Below are mean nearest-neighbour distance, band gap, surface energy and ionisation energy of 8 films that contain aluminium. All values come from r2SCAN calculations run in VASP.

| crystal | crystal structure | film | mean nearest-neighbour distance (Å) | band gap (eV) | surface energy (J/m²) | ionisation energy (eV) |
|---|---|---|---|---|---|---|
| AlGa2Sb3(100) | Imm2 | 8.7 Å | 2.649 | 0.92 | 0.589 | 4.9 |
| Al4SbAs2P(11-20) | P3m1 | 10.2 Å | 2.425 | 1.40 | 0.650 | 5.2 |
| AlInSbP(11-20) | R3m | 6.5 Å | 2.466 | 0.67 | 0.687 | 5.3 |
| AlGa2As3(010) | Imm2 | 18.1 Å | 2.441 | 1.19 | 0.704 | 5.3 |
| Al2O3(100) | C2/m | 5.7 Å | 1.781 | 5.17 | 0.755 | 7.3 |
| AlAs(110) | zinc blende | 6.0 Å | 2.436 | 0.62 | 0.916 | 5.6 |
| ScAl3N4(11-20) | P3m1 | 6.4 Å | 1.851 | 3.04 | 1.889 | 5.2 |
| Al2GaInN4(010) | Cm | 8.1 Å | 1.888 | 1.88 | 1.908 | 5.6 |

In most cases a higher surface energy comes with a smaller mean nearest-neighbour distance. Not every pair follows this. For AlGa2As3(010) the surface energy is 0.704 J/m², for Al4SbAs2P(11-20) it is 0.650 J/m², yet the mean nearest-neighbour distance of AlGa2As3(010), at 2.441 Å, is larger than the 2.425 Å of Al4SbAs2P(11-20).